**Calculated electronic permittivity, lattice parameter a, static permittivity and band gap for crystals with the half-Heusler structure that contain fluorine**

This table holds calculated electronic permittivity, lattice parameter a, static permittivity and band gap for 10 crystals with the half-Heusler structure that contain fluorine. The method was PBEsol, and the program was Quantum ESPRESSO 7.5.

| crystal | electronic relative permittivity | a (Å) | static relative permittivity | band gap (eV) |
|---|---|---|---|---|
| TiNF | 10.67 | 4.871 | 130 | 1.5 |
| ZnHF | 5.49 | 4.879 | 37 | 1.9 |
| ZrNF | 6.82 | 5.150 | 36 | 3.2 |
| HfNF | 5.94 | 5.122 | 27 | 4.0 |
| CdHF | 5.29 | 5.295 | 21 | 2.0 |
| LaOF | 3.81 | 5.697 | 16 | 5.0 |
| MgHF | 2.98 | 4.868 | 11 | 4.1 |
| BaHF | 2.96 | 6.189 | 9 | 3.6 |
| CaHF | 2.93 | 5.387 | 9 | 4.5 |
| SrHF | 2.82 | 5.759 | 8 | 4.4 |

A larger band gap tends to go with a lower static permittivity, with some exceptions. The tendency fails for LaOF and BaHF: band gap 5.0 eV against 3.6 eV, static permittivity 16 against 9. The crystal with the larger band gap, LaOF, has the higher static permittivity. LaOF has the largest band gap in the table, 5.0 eV. The smallest belongs to TiNF, with 1.5 eV. The band gap rises at every step of TiNF 1.5 eV, ZrNF 3.2 eV, HfNF 4.0 eV, where a single element is replaced by the next one down its group.